We used VASP with LAK to calculate the band gaps of 10 crystals that contain silicon. The table shows what came out. We did not relax the structures in this step. They had already been relaxed with HSE06. We did not need any calculation for the mean atomic mass, because it comes straight from the formula.

```
crystal            band gap (eV)  mean atomic mass (u)
GaSiO3 (P-31m)             4.762                    29
SiGe6O8 (F-43m)            2.857                    39
SiPb6O8 (F-43m)            2.637                    93
Si3Sn3N8 (Pm)              2.379                    39
SiSn6O8 (F-43m)            1.771                    58
Li2HgSiSe4 (Ama2)          1.751                    70
Cd2SiGeAs2P2 (P1)          1.580                    67
Cd4SiSnO8 (P2/m)           1.466                    52
Ag2SiSe3 (Cmc2_1)          1.315                    80
InCuSi2O6 (R3)             0.816                    33
```

The largest band gap we found belongs to GaSiO3, at 4.762 eV. The smallest belongs to InCuSi2O6, at 0.816 eV. Knowing the band gap of a crystal in this table does not tell us much about its mean atomic mass.